Crystals of space group Pm that contain platinum: calculated net spin moment per atom and formation energy

This table collects calculated net spin moment per atom and formation energy for 14 crystals of space group Pm that contain platinum, obtained with PBEsol in GPAW.

| crystal | net moment per atom (μB) | formation energy (eV/atom) |
|---|---|---|
| Fe9NiPdPt | 2.109 | 0.04 |
| MnAl5Co2AuPt | 0.125 | -0.52 |
| Fe2Co3Ni6Pt | 1.188 | -0.04 |
| CoNiPdPt | 0.831 | -0.02 |
| MnAl5Co2PtIr | 0.061 | -0.65 |
| MnFe2PtB4 | 0.437 | -0.30 |
| MnFe9PdPt | 2.068 | 0.07 |
| Fe3Co2Ni6Pt | 1.257 | -0.05 |
| Fe3Co3Ni3Pd2Pt | 1.326 | 0.00 |
| Al2Ni2Cu3Pt3 | 0.076 | -0.21 |
| Fe2NiPtB4 | 0.038 | -0.27 |
| FeNi2Pt | 1.086 | -0.13 |
| Fe9CoPdPt | 2.201 | 0.02 |
| Co2Pd3Pt2Si | 0.552 | -0.14 |

Crystals with a larger net spin moment per atom tend to have a higher formation energy. The tendency does not hold for MnAl5Co2AuPt and Fe2NiPtB4. Although MnAl5Co2AuPt has a larger net spin moment per atom, 0.125 μB against 0.038 μB, its formation energy of -0.52 eV/atom is lower than the -0.27 eV/atom of Fe2NiPtB4. The mean net spin moment per atom is 0.087 μB for the 3 crystals that contain aluminium and 1.190 μB for the others. The values of net spin moment per atom span from 2.201 μB for Fe9CoPdPt down to 0.038 μB for Fe2NiPtB4. Whether all of these crystals can be made is not shown by the calculations. Some exist only on paper.